## The density of states near the Fermi level, change in volume per atom and distance to the site's neighbours of antimony-doped crystals

Here we summarize PBE calculations in VASP of the density of states near the Fermi level, change in volume per atom and distance to the site's neighbours for 8 antimony-doped crystals.

| crystal | crystal structure | defect | DOS within 0.4 eV of the Fermi level (states/eV per atom) | change in volume (%) | mean distance to neighbours (Å) |
|---|---|---|---|---|---|
| IrO2 | P4_2/mnm | Sb-doped, cell of 24 atoms | 0.45 | 1.694 | 2.02 |
| Ni2Pt2Si3Ge | P4mm | Sb-doped, −2% biaxial strain in the (001) plane, cell of 32 atoms | 0.35 | 1.797 | 2.75 |
| Mg4P2Se | P4/mmm | Sb-doped, cell of 28 atoms | 0.34 | 1.194 | 2.78 |
| TaSiC2 | P3m1 | Sb-doped, cell of 32 atoms | 0.31 | 0.432 | 2.11 |
| CoNi3Si8 | Pm-3m | Sb-doped, cell of 24 atoms | 0.27 | 4.487 | 2.46 |
| MgCu4Sn | F-43m | Sb-doped, cell of 24 atoms | 0.18 | 0.445 | 2.99 |
| Cd2SnSe3 | P-3m1 | Sb-doped, cell of 24 atoms | 0.14 | 0.023 | 2.93 |
| Si2GeSn | P3m1 | Sb-doped, cell of 32 atoms | 0.13 | 0.269 | 2.70 |

Crystals with a higher density of states near the Fermi level mostly have a larger change in volume per atom as well, though the trend is not strict. The trend does not hold for Sb-doped IrO2 and Sb-doped CoNi3Si8. With 0.45 states/eV per atom against 0.27 states/eV per atom, Sb-doped IrO2 has the higher density of states near the Fermi level, and still its change in volume per atom, at 1.694 %, is smaller than that of Sb-doped CoNi3Si8, at 4.487 %. Crystals that contain tin, 3 in this table, average 0.15 states/eV per atom in density of states near the Fermi level, while the others average 0.34 states/eV per atom. The density of states near the Fermi level spans from 0.13 states/eV per atom for Sb-doped Si2GeSn to 0.45 states/eV per atom for Sb-doped IrO2.